The maximum atomic spin moments shown here for 12 crystals that contain titanium come from PBEsol calculations run in GPAW. Before these calculations, all structures were relaxed with PBE. No calculation is involved in the mean atomic mass, which is taken from the formula.

```
crystal     structure  max. spin moment of an atom (μB)  mean atomic mass (u)
TiCrMo2B4        Amm2                              0.00                  41.9
TiFeO3            R-3                              3.48                  30.3
SrCaTiFeO6      F-43m                              1.66                  32.7
TiWSn6           C2/m                              0.24                 118.0
TiNiO3            R-3                              1.54                  30.9
TiCo4Ge         P-6m2                              0.00                  59.4
Sr2TiRuO6        I4/m                              1.20                  42.0
Ti2CoCu        P4/mmm                              0.60                  54.6
Ti2WMoC2N2         Pm                              0.20                  53.4
TiWCN            P3m1                              0.26                  64.4
Ti2NbVO8         Immm                              1.49                  30.6
TiTaO4         Cmc2_1                              0.74                  48.8
```

Maximum atomic spin moment and mean atomic mass tend to move in opposite directions here: a higher mean atomic mass mostly comes with a smaller maximum atomic spin moment. Compared with TiCrMo2B4, Ti2CoCu has the higher mean atomic mass (54.6 u against 41.9 u), yet its maximum atomic spin moment, at 0.60 μB against 0.00 μB, is larger. The comparison of SrCaTiFeO6 with Ti2NbVO8 gives one more exception. Here SrCaTiFeO6 shows the higher mean atomic mass, 32.7 u against 30.6 u, whereas its maximum atomic spin moment of 1.66 μB is larger than the value of 1.49 μB for Ti2NbVO8. For TiFeO3, mean atomic mass is 30.3 u and maximum atomic spin moment is 3.48 μB. For Ti2NbVO8, mean atomic mass is nearly the same at 30.6 u, while maximum atomic spin moment is clearly different at 1.49 μB. The 6 crystals that contain oxygen have a mean maximum atomic spin moment of 1.69 μB, the others one of 0.22 μB.